Calculated density and mean nearest-neighbour distance for crystals of space group Pm-3m that contain oxygen

Below are calculated density and mean nearest-neighbour distance for 14 crystals of space group Pm-3m that contain oxygen. Method: PET-OMat-S, program: UPET 0.3.1. Mean atomic mass is listed for reference. It follows from the formula.

\begin{tabular}{lrrr}
\hline
crystal & mean atomic mass (u) & density (g/cm³) & mean nearest-neighbour distance (Å) \\
\hline
Mg3CuO4 & 25.06 & 4.35 & 2.1226 \\
Mg3NiO4 & 24.45 & 4.24 & 2.1234 \\
Mg3ZnO4 & 25.29 & 4.29 & 2.1391 \\
Mg3MnO4 & 23.98 & 3.90 & 2.1689 \\
CdNi3O4 & 44.06 & 6.83 & 2.2044 \\
CdCu3O4 & 45.88 & 7.05 & 2.2111 \\
Mg3CdO4 & 31.17 & 4.71 & 2.2229 \\
SrCo3O4 & 41.05 & 5.63 & 2.2969 \\
Cd3CoO4 & 57.52 & 7.41 & 2.3451 \\
Ca3TaO4 & 45.65 & 5.85 & 2.3491 \\
SrCa3O4 & 33.98 & 3.73 & 2.4733 \\
SrEu3O4 & 75.94 & 7.54 & 2.5571 \\
Sr3CaO4 & 45.87 & 4.52 & 2.5629 \\
K3IO & 52.04 & 2.78 & 2.9119 \\
\hline
\end{tabular}

Of all the crystals here, Mg3CuO4 has the smallest mean nearest-neighbour distance, 2.1226 Å, and K3IO the largest, 2.9119 Å. As a rule, though with exceptions, the mean nearest-neighbour distance is larger where the mean atomic mass is higher. This does not hold for CdCu3O4 and SrCa3O4, though: the mean atomic mass of CdCu3O4 is higher (45.88 u compared with 33.98 u), yet its mean nearest-neighbour distance is smaller than that of SrCa3O4 (2.2111 Å compared with 2.4733 Å).